### Calculated lattice parameter a and density of crystals of space group Fm-3m

The table below lists the lattice parameter a and density of 9 crystals of space group Fm-3m, as calculated with SOGGA in VASP. Unlike the other quantities, the mean atomic mass is not calculated but derived from the chemical formula.

```
crystal,a (Å),mean atomic mass (u),density (g/cm³)
Ta3W,6.478,181.67,17.754
WMo3,6.263,117.92,12.754
Nb3W,6.454,115.64,11.431
Nb3Ru,6.363,94.95,9.792
Nb3Mo,6.439,93.67,9.321
Ba2LuRuO6,8.213,64.67,7.753
Nb6AlSnC2,8.555,72.72,7.714
Zr6AlSnC2,8.983,71.71,6.570
Ti6AlSnC2,8.322,45.69,5.266
```

A larger lattice parameter a is, for the most part, accompanied by a lower density. Ta3W departs from this trend. Its lattice parameter a is larger than that of Nb3Ru (6.478 Å against 6.363 Å), yet its density is higher (17.754 g/cm³ against 9.792 g/cm³).

Of the crystals in the table, 3 contain carbon. Their mean lattice parameter a is 8.620 Å, while that of the remaining crystals is 6.702 Å. With a lattice parameter a of 6.478 Å, Ta3W closely matches Nb3Mo (6.439 Å), but the density of Ta3W, 17.754 g/cm³, is clearly distinct from the 9.321 g/cm³ of Nb3Mo.